Density, mean nearest-neighbour distance and formation energy for a set of crystals of space group Pmc2_1

We calculated density, mean nearest-neighbour distance and formation energy for 10 crystals of space group Pmc2_1 with r2SCAN. VASP was used for all runs. The results are listed below.

| crystal | density (g/cm³) | mean nearest-neighbour distance (Å) | formation energy (eV/atom) |
|---|---|---|---|
| Zn2SeS | 4.76 | 2.36 | -0.905 |
| GaInSbP | 5.17 | 2.49 | -0.300 |
| TiWSi2 | 8.36 | 2.48 | -0.364 |
| ZrWSi2 | 8.77 | 2.49 | -0.351 |
| TaVGe4 | 9.02 | 2.59 | -0.112 |
| ScTaGa2Ag2 | 9.29 | 2.61 | -0.203 |
| HfWSi2 | 11.27 | 2.52 | -0.313 |
| PdPtGe2 | 11.37 | 2.49 | -0.460 |
| PdIrGe2 | 11.61 | 2.47 | -0.429 |
| TaWSi2 | 11.89 | 2.51 | -0.180 |

Of all crystals listed, ScTaGa2Ag2 has the largest mean nearest-neighbour distance (2.61 Å) and Zn2SeS the smallest (2.36 Å). The formation energy and the mean nearest-neighbour distance tend to increase together in this table.

The tendency does not hold for TiWSi2 and PdPtGe2. Here TiWSi2 has the higher formation energy, -0.364 eV/atom against -0.460 eV/atom, but a smaller mean nearest-neighbour distance, 2.48 Å against 2.49 Å. Consider TiWSi2 2.48 Å, ZrWSi2 2.49 Å, HfWSi2 2.52 Å. Only one element differs, moving down a group, and the mean nearest-neighbour distance rises throughout.